## Band gap, lattice parameter a and bulk modulus of crystals of space group P4/mmm that contain tellurium

The table below gives the band gap, lattice parameter a and bulk modulus of 6 crystals of space group P4/mmm that contain tellurium, calculated with LDA in VASP.

| crystal | band gap (eV) | a (Å) | bulk modulus (GPa) |
|---|---|---|---|
| Li5GaTeN2 | 0.49 | 4.25 | 44.8 |
| Li5AlTeN2 | 0.50 | 4.19 | 48.3 |
| Li5InTeN2 | 0.52 | 4.23 | 51.2 |
| GeSnTe2 | 0.00 | 4.30 | 54.6 |
| Li5ScTeN2 | 0.00 | 4.08 | 56.7 |
| SrNbTeO2 | 0.00 | 4.13 | 112.2 |

As a rule, the band gap is smaller where the bulk modulus is higher, though the trend is not strict. For Li5InTeN2 and Li5GaTeN2, the relation is reversed. The bulk modulus of Li5InTeN2 is higher (51.2 GPa against 44.8 GPa), but its band gap is larger (0.52 eV against 0.49 eV). Along Li5AlTeN2 0.50 eV, Li5GaTeN2 0.49 eV, Li5InTeN2 0.52 eV, the band gap follows no single direction as the element moves down its group. These results say nothing about whether each crystal can actually be made. Some are known only from calculations.